# Bulk modulus, density, Young's modulus and Debye temperature of crystals of space group R-3m that contain sulfur

The following table contains calculated values of bulk modulus, density, Young's modulus and Debye temperature for 19 crystals of space group R-3m that contain sulfur. The calculations were carried out in UPET 0.3.1 with PET-OMat-S.

| crystal | bulk modulus (GPa) | density (g/cm³) | Young's modulus (GPa) | elastic Debye temperature (K) |
|---|---|---|---|---|
| Ag2SeS | 79.79 | 6.91 | 53.25 | 208 |
| Mg4SnSe3S2 | 61.70 | 4.08 | 90.14 | 355 |
| Cu2SeS | 95.98 | 6.34 | 97.48 | 321 |
| CsLaS2 | 35.87 | 4.22 | 50.07 | 223 |
| LiAlS2 | 64.52 | 2.54 | 108.34 | 546 |
| Pb8Te4SeS3 | 40.80 | 7.73 | 54.80 | 175 |
| ZnPbS2 | 63.02 | 6.52 | 28.54 | 151 |
| MoSn3S8 | 32.66 | 4.03 | 53.55 | 265 |
| Pb2SeS | 48.13 | 7.65 | 62.44 | 194 |
| CdPb3S4 | 55.59 | 7.05 | 53.18 | 191 |
| Pb5SeS4 | 47.97 | 7.47 | 65.27 | 203 |
| TiSn3S8 | 37.59 | 3.90 | 62.23 | 294 |
| NiAuS2 | 86.40 | 7.48 | 72.95 | 243 |
| Pb2TeS | 40.35 | 7.68 | 53.34 | 174 |
| NaInS2 | 46.60 | 3.88 | 68.30 | 314 |
| Hg2TeS | 51.68 | 9.18 | 37.00 | 138 |
| Sn2SeS | 50.59 | 5.49 | 59.37 | 228 |
| Ge2SeS | 57.51 | 4.97 | 85.03 | 311 |
| ZrSn3S8 | 36.40 | 4.00 | 56.89 | 273 |

The Debye temperature ranges from 138 K for Hg2TeS to 546 K for LiAlS2. As a rule, crystals with a higher Debye temperature are seen to have a higher Young's modulus as well, although there are exceptions. An exception to this tendency is formed by CsLaS2 and Pb8Te4SeS3. The Debye temperature of CsLaS2 is higher (223 K against 175 K), yet its Young's modulus (50.07 GPa) is lower than that of Pb8Te4SeS3 (54.80 GPa). A single element is replaced by the next one down its group in the series Ge2SeS 311 K, Sn2SeS 228 K, Pb2SeS 194 K. At each step, the Debye temperature falls. The 3 crystals that contain tellurium have a mean Debye temperature of 162 K. For the others, a mean of 270 K is found.